For 17 crystals that contain scandium, the mean nearest-neighbour distance and density of states near the Fermi level were calculated at the PBEsol level in VASP 6.6.1. The results are tabulated below.

```
crystal       structure  mean nearest-neighbour distance (Å)  DOS within 0.2 eV of the Fermi level (states/eV per atom)
LaScGe           I4/mmm                               2.9819                                                       1.28
Sc2AgAu         Heusler                               2.9154                                                       0.79
ScCrMo2            P2/m                               2.6446                                                       1.07
ScP           rock salt                               2.6269                                                       0.13
Sc4Te2Se           R-3m                               2.8102                                                       0.99
LiScTaS4           P2/m                               2.4788                                                       0.28
ScZn2Ge          P4/mmm                               2.7700                                                       0.28
Sc3IrC4            Immm                               1.8757                                                       0.33
Sc2HfNbAg4         Pmm2                               2.8766                                                       0.98
ScZn5            P6/mmm                               2.5984                                                       0.37
YSc2TiO6         P4/mmm                               2.1377                                                       0.40
La2ScTiO6         Fm-3m                               2.1220                                                       0.42
ScVPb2O6         P4/mmm                               2.0794                                                       0.07
NaMg4Sc           F-43m                               3.1258                                                       0.87
ScCd2       cubic Laves                               2.9837                                                       1.12
ScInAu2F6         Fm-3m                               2.2340                                                       0.35
ScGa2Ni2         I4/mmm                               2.4490                                                       0.68
```

A larger mean nearest-neighbour distance mostly went together with a higher density of states near the Fermi level. ScP and La2ScTiO6 went against this trend. ScP had the larger mean nearest-neighbour distance of the two (2.6269 Å against 2.1220 Å), yet its density of states near the Fermi level was lower: 0.13 states/eV per atom against 0.42 states/eV per atom. The upper end of the density of states near the Fermi level range was 1.28 states/eV per atom, for LaScGe. The lower end was 0.07 states/eV per atom, for ScVPb2O6. ScCrMo2 (2.6446 Å) and ScP (2.6269 Å) were nearly equal in mean nearest-neighbour distance. The density of states near the Fermi level, however, was 1.07 states/eV per atom for ScCrMo2 and 0.13 states/eV per atom for ScP.